For each of 9 crystals of three elements, the volume per atom, density of states near the Fermi level and formation energy were calculated with PBE using Quantum ESPRESSO and are given in the table below.

```
crystal   structure  volume per atom (Å³)  DOS within 0.2 eV of the Fermi level (states/eV per atom)  formation energy (eV/atom)
Zr2Hf3N5       Immm                11.879                                                       0.31                       -1.74
ZrTi3N4        C2/m                10.266                                                       0.42                       -1.71
HfNbN2       P4/mmm                11.257                                                       0.44                       -1.35
Hf2SN        P4/mmm                14.542                                                       0.51                       -1.08
TaWN2          Pmm2                10.618                                                       0.40                       -0.63
PdPtSi     P6_3/mmc                14.602                                                       0.55                       -0.39
TiTaIr4       F-43m                16.060                                                       1.33                       -0.29
AlNiCu2        P2/m                12.141                                                       0.45                       -0.24
AuSn2Sb       P-3m1                27.449                                                       0.48                       -0.04
```

The formation energy ranges from -1.74 eV/atom for Zr2Hf3N5 to -0.04 eV/atom for AuSn2Sb. Sorting by volume per atom shows a tendency: a larger volume per atom is usually paired with a higher formation energy. One exception is Zr2Hf3N5 against TaWN2: Zr2Hf3N5 has the larger volume per atom (11.879 Å³ against 10.618 Å³), yet its formation energy is lower (-1.74 eV/atom against -0.63 eV/atom). Likewise, PdPtSi and AlNiCu2 do not follow the tendency: although the volume per atom of PdPtSi (14.602 Å³) is larger than that of AlNiCu2 (12.141 Å³), the formation energy of PdPtSi (-0.39 eV/atom) is lower than that of AlNiCu2 (-0.24 eV/atom).